The lattice parameter a, minimum optical phonon frequency, shear modulus and maximum zone-centre phonon frequency without LO shift in this table belong to 11 crystals of space group P-43m and result from calculations with Stillinger-Weber in LAMMPS.

\begin{tabular}{lrrrr}
\hline
crystal & a (Å) & min. optical phonon at Γ (cm⁻¹) & shear modulus (GPa) & max. phonon at Γ, no LO shift (cm⁻¹) \\
\hline
Hg4Se3S & 6.03 & 64 & 20 & 328 \\
Hg4TeSe3 & 6.18 & 58 & 17 & 211 \\
Cd3HgSe4 & 6.06 & 83 & 28 & 252 \\
ZnCd3S4 & 5.73 & 130 & 39 & 417 \\
Cd4TeS3 & 6.00 & 103 & 34 & 366 \\
Zn4TeSe3 & 5.79 & 107 & 33 & 323 \\
Hg4Te3Se & 6.37 & 53 & 15 & 198 \\
Zn4Te3Se & 5.99 & 89 & 26 & 302 \\
Cd4Te3Se & 6.37 & 77 & 22 & 228 \\
ZnCd3Se4 & 5.96 & 104 & 32 & 297 \\
Cd4Se3S & 6.00 & 106 & 33 & 344 \\
\hline
\end{tabular}

The maximum zone-centre phonon frequency without LO shift ranges from 198 cm⁻¹ for Hg4Te3Se up to 417 cm⁻¹ for ZnCd3S4. Sort the table by shear modulus, and the maximum zone-centre phonon frequency without LO shift mostly increases along with it.

The tendency breaks for Cd3HgSe4 and Hg4Se3S. With 28 GPa against 20 GPa, the shear modulus of Cd3HgSe4 is higher, yet its maximum zone-centre phonon frequency without LO shift (252 cm⁻¹) is lower than that of Hg4Se3S (328 cm⁻¹). The 4 crystals that contain sulfur have a mean maximum zone-centre phonon frequency without LO shift of 364 cm⁻¹. The others average 259 cm⁻¹.